### Crystals that contain magnesium, with minimum optical phonon frequency, volume per atom and transverse speed of sound

Listed: minimum optical phonon frequency, volume per atom and transverse speed of sound of 20 crystals that contain magnesium, computed with PET-OMat-S in UPET 0.3.1. The mean atomic mass column is fixed by composition and is not a result of the calculations.

| crystal | structure | min. optical phonon at Γ (cm⁻¹) | mean atomic mass (u) | volume per atom (Å³) | transverse speed of sound (km/s) |
|---|---|---|---|---|---|
| Mg3Cu3Bi4 | P-43m | −41.63 | 109.95 | 27.6 | 0.52 |
| MgHgTe2 | I-42d | 26.75 | 120.02 | 35.6 | 1.48 |
| MgHg4S5 | I-4m2 | 26.34 | 98.70 | 26.1 | 1.65 |
| MgZnCd2Te4 | Cm | 31.43 | 103.11 | 34.1 | 1.68 |
| Y4MgScRh2 | R-3m | −36.64 | 78.84 | 23.3 | 1.70 |
| BaSrMg4 | P6_3mc | 38.07 | 53.70 | 32.4 | 1.75 |
| Mg2Zn5CdTe8 | R3m | 16.49 | 94.30 | 31.6 | 1.85 |
| Mg3Sn | P6_3/mmc | 74.90 | 47.91 | 22.7 | 2.01 |
| Mg2Cd3TeS4 | I-4m2 | 29.84 | 64.17 | 26.7 | 2.01 |
| Mg2PtSn | P6_3/mmc | 52.28 | 90.60 | 19.9 | 2.12 |
| Mg2Cd3SeS4 | R3m | 29.80 | 59.31 | 25.6 | 2.15 |
| Mg2GaCuSe4 | I-42m | 66.69 | 62.22 | 24.7 | 2.26 |
| Mg2Zn2SeS3 | P3m1 | 44.14 | 44.32 | 22.5 | 2.62 |
| Mg5TeS4 | I-4m2 | 49.77 | 37.74 | 25.1 | 2.64 |
| Mg3Zn2CdS6 | P3m1 | 32.90 | 42.37 | 22.6 | 2.66 |
| MgCdNi4O8 | I-4m2 | 121.71 | 35.68 | 10.9 | 3.03 |
| SrMgO2 | Pnma | 80.02 | 35.98 | 13.6 | 3.82 |
| MgO | wurtzite | 185.23 | 20.15 | 12.2 | 4.13 |
| Mg4ZrSi2SnN8 | P1 | 131.91 | 29.71 | 12.6 | 4.39 |
| Mg2Si | antifluorite | 256.94 | 25.56 | 21.5 | 4.82 |

Mg2Si has the highest transverse speed of sound in the table, at 4.82 km/s. Mg3Cu3Bi4 has the lowest, at 0.52 km/s. Where the transverse speed of sound is higher, the mean atomic mass is usually lower. The trend is not followed by Mg2PtSn and BaSrMg4. The transverse speed of sound of Mg2PtSn is higher (2.12 km/s, against 1.75 km/s for BaSrMg4), while the mean atomic mass of Mg2PtSn, at 90.60 u, is higher than the 53.70 u of BaSrMg4. The mean transverse speed of sound is 3.66 km/s for the 3 crystals that contain oxygen and 2.25 km/s for all others. Imaginary phonon frequencies are entered as negative numbers. Where one appears, the structure is not stable in this form. Whether each of these crystals can be made is not shown by such calculations, and some are known only on paper.